### Point defects in crystals that contain silicon: maximum shift of a host atom and outward shift of the neighbours

We calculated the maximum shift of a host atom and outward shift of the neighbours of 10 point defects in crystals that contain silicon. The method was PBEsol, and the program was VASP.

| crystal | crystal structure | defect | max. shift of a host atom (Å) | mean outward shift of neighbours (Å) |
|---|---|---|---|---|
| AlSiP3 | Pnma | P-on-Si antisite, cell of 40 atoms | 0.03 | -0.011 |
| ZnSiO3 | C2/m | Si vacancy, cell of 29 atoms | 0.61 | 0.166 |
| Pt10Si2SnPb | Pmmm | Sn-on-Si antisite, cell of 28 atoms | 0.15 | 0.129 |
| ZrHfSi2O8 | I-4m2 | Zr-on-Si antisite (site 2 of 2), cell of 36 atoms | 0.52 | 0.205 |
| Si5Sn | P3m1 | Si vacancy (site 1 of 5), cell of 23 atoms | 0.88 | -0.363 |
| SiGe2SnO8 | P2 | O vacancy (site 4 of 4), cell of 23 atoms | 0.31 | -0.085 |
| MoSi2C3 | P3m1 | C vacancy (site 5 of 6), cell of 47 atoms | 0.28 | -0.258 |
| Ti3TaSi4 | Pmmm | Ta-on-Ti antisite (site 2 of 3), cell of 32 atoms | 0.05 | 0.024 |
| NbWMoSi6 | Fmm2 | Si vacancy (next to 1 Mo, 3 Nb, 5 Si and 1 W), cell of 26 atoms | 0.07 | 0.010 |
| V3Si | Pm-3n | V-on-Si antisite, cell of 32 atoms | 0.01 | 0.012 |

- Of all crystals listed, the Zr-on-Si antisite in ZrHfSi2O8 has the largest outward shift of the neighbours (0.205 Å). The Si vacancy in Si5Sn has the smallest outward shift of the neighbours (-0.363 Å).
- The data give no sign of a systematic connection between outward shift of the neighbours and maximum shift of a host atom.
- Splitting the table helps here. The 3 crystals that contain oxygen average 0.095 Å in outward shift of the neighbours, and the rest average -0.065 Å.